## Formation energy and band gap for a set of crystals of three elements

For this exercise I calculated the formation energy and band gap of 10 crystals of three elements with PBEsol, running CP2K, and collected the results in the table below. I did not calculate the mean atomic mass. It comes directly from the chemical formula.

```
crystal,formation energy (eV/atom),mean atomic mass (u),band gap (eV)
TiTa2Al9 (Fmmm),-0.3502,54.4,0.0
HfSi2C3 (P3m1),-0.0926,45.1,0.6
K2PdBr4 (P4/mmm),-1.3348,72.0,1.1
Zn3Te2S (P3m1),-0.4806,80.6,0.2
LuGaN2 (P4/mmm),-0.9402,68.2,0.0
HfSiO4 (P-4m2),-2.7826,45.1,2.2
Si5Ge3Sn2 (Cm),0.0882,59.6,0.0
Sc2Ti2O7 (Fd-3m),-3.2938,27.1,2.3
ScAl3O6 (Cm),-3.1147,22.2,4.2
Mo2Si3Ge (Amm2),-0.4089,58.1,0.0
```

If I take only the 3 crystals that contain oxygen, the mean band gap is 2.9 eV. Without them it is 0.3 eV. In most cases, the crystals whose band gap is larger are those whose formation energy is lower. Among the exceptions I count HfSi2C3 and LuGaN2. Here the crystal with the larger band gap, HfSi2C3 (0.6 eV against 0.0 eV), has the higher formation energy (-0.0926 eV/atom against -0.9402 eV/atom).

Band gaps calculated with PBEsol are usually smaller than measured ones.